# Calculated density, formation energy and lattice parameter a, crystals of space group Pn-3m

The following table holds density, formation energy and lattice parameter a of 8 crystals of space group Pn-3m, as computed with PBEsol in the unnamed code.

```
crystal   density (g/cm³)  formation energy (eV/atom)  a (Å)
Hg3As2               9.44                       0.305   6.42
Pa2SO3               9.77                      -2.702   5.69
Mg3ZnSi2             2.70                      -0.065   6.21
Cd3As2               6.38                       0.114   6.33
Mg3As2               3.16                      -0.440   6.16
Pt2SiGe3            10.06                      -0.371   5.94
Zn3As2               5.78                       0.065   5.84
Cu2O                 6.31                      -0.381   4.22
```

The formation energy is highest for Hg3As2 (0.305 eV/atom) and lowest for Pa2SO3 (-2.702 eV/atom). The table shows the lattice parameter a mostly following the formation energy: higher formation energy, larger lattice parameter a. Zn3As2 and Mg3As2 do not fit the tendency. With the higher formation energy (0.065 eV/atom against -0.440 eV/atom), Zn3As2 still has the smaller lattice parameter a (5.84 Å against 6.16 Å). Among these crystals, 4 contain arsenic. Their formation energy averages 0.011 eV/atom, while the rest average -0.880 eV/atom. Replacing one element by the next heavier member of its group raises the formation energy each time: Zn3As2 0.065 eV/atom, Cd3As2 0.114 eV/atom, Hg3As2 0.305 eV/atom.